## Table of distance to the site's neighbours and change in volume per atom for point defects in crystals that contain phosphorus

Here you find 13 point defects in crystals that contain phosphorus with their distance to the site's neighbours and change in volume per atom, each calculated with SevenNet-l3i5+D3(BJ) in SevenNet.

\begin{tabular}{lrrrr}
\hline
crystal & crystal structure & defect & mean distance to neighbours (Å) & change in volume (\%) \\
\hline
Zn3P2 & P4\_2/nmc & Sb-doped, cell of 40 atoms & 2.6561 & 2.70 \\
In2AsP & R3m & Pb-doped, cell of 28 atoms & 2.7304 & 1.43 \\
Al4AsP3 & Amm2 & S-doped, cell of 48 atoms & 2.4207 & 0.13 \\
Ga4In3As2P5 & Cm & Se-doped, cell of 28 atoms & 2.6045 & 0.67 \\
AlGaSbP & R3m & S-doped, cell of 28 atoms & 2.4724 & 0.41 \\
Al2AsP & R3m & Zn-doped, −1\% biaxial strain in the (0001) plane, cell of 28 atoms & 2.4104 & -0.11 \\
Ga3InAs2P2 & R3m & N-doped, cell of 32 atoms & 2.1605 & -3.50 \\
CdP2 & I4\_122 & In-doped, cell of 24 atoms & 2.6665 & 0.72 \\
AlGa5P6 & P3m1 & Cd-doped, cell of 48 atoms & 2.5019 & 0.87 \\
Ga5InP6 & P3m1 & 6.67\% Zn & 2.3652 & -0.20 \\
BP & I-4m2 & S-doped, +1.6\% biaxial strain in the (001) plane, cell of 32 atoms & 2.0188 & 0.42 \\
GaP & zinc blende & 6.25\% Si & 2.2525 & -0.47 \\
Ga3InP4 & P-43m & 12.5\% Si & 2.4367 & 1.07 \\
\hline
\end{tabular}

As the change in volume per atom rises, the distance to the site's neighbours tends to rise too. S-doped BP and Zn-doped Al2AsP go against the tendency. The change in volume per atom of S-doped BP is larger (0.42 %, compared with -0.11 %), and still its distance to the site's neighbours is smaller: 2.0188 Å compared with 2.4104 Å. Of all entries, Sb-doped Zn3P2 shows the largest change in volume per atom (2.70 %) and N-doped Ga3InAs2P2 the smallest (-3.50 %).